**Computed minimum optical phonon frequency and Fermi velocity for a set of crystals that contain tellurium**

Table 1 gives calculated values of minimum optical phonon frequency and Fermi velocity for 7 crystals that contain tellurium. The calculations used PBEsol and were run in GPAW. The mean atomic mass requires no calculation beyond the formula of each crystal.

```json
[
  {"crystal": "SnTe2 (CdI2 type)", "min. optical phonon at Γ (cm⁻¹)": 104, "mean atomic mass (u)": 124.64, "mean Fermi velocity (×10⁵ m/s)": 9.4},
  {"crystal": "AlInTeC (R3m)", "min. optical phonon at Γ (cm⁻¹)": 71, "mean atomic mass (u)": 70.35, "mean Fermi velocity (×10⁵ m/s)": 7.4},
  {"crystal": "GaAgTeSe (P3m1)", "min. optical phonon at Γ (cm⁻¹)": 71, "mean atomic mass (u)": 96.04, "mean Fermi velocity (×10⁵ m/s)": 6.5},
  {"crystal": "HgPbTeSe (R3m)", "min. optical phonon at Γ (cm⁻¹)": 14, "mean atomic mass (u)": 153.59, "mean Fermi velocity (×10⁵ m/s)": 5.9},
  {"crystal": "LiGaTe2 (P3m1)", "min. optical phonon at Γ (cm⁻¹)": 32, "mean atomic mass (u)": 82.97, "mean Fermi velocity (×10⁵ m/s)": 4.1},
  {"crystal": "MnCdTe2 (P-3m1)", "min. optical phonon at Γ (cm⁻¹)": 70, "mean atomic mass (u)": 105.64, "mean Fermi velocity (×10⁵ m/s)": 3.9},
  {"crystal": "Mn2TeS (P3m1)", "min. optical phonon at Γ (cm⁻¹)": 43, "mean atomic mass (u)": 67.38, "mean Fermi velocity (×10⁵ m/s)": 1.6}
]
```

At 104 cm⁻¹, the minimum optical phonon frequency of SnTe2 is the highest in the set. At 14 cm⁻¹, that of HgPbTeSe is the lowest. The data show a tendency for the minimum optical phonon frequency and the Fermi velocity to move together. A crystal with a higher minimum optical phonon frequency mostly has a higher Fermi velocity.

A counterexample is found in MnCdTe2 and HgPbTeSe. With 70 cm⁻¹ against 14 cm⁻¹, MnCdTe2 has the higher minimum optical phonon frequency. With 3.9 ×10⁵ m/s against 5.9 ×10⁵ m/s, its Fermi velocity is still lower than that of HgPbTeSe. AlInTeC and MnCdTe2 have nearly the same minimum optical phonon frequency, 71 cm⁻¹ and 70 cm⁻¹. Their Fermi velocities differ clearly, at 7.4 ×10⁵ m/s and 3.9 ×10⁵ m/s.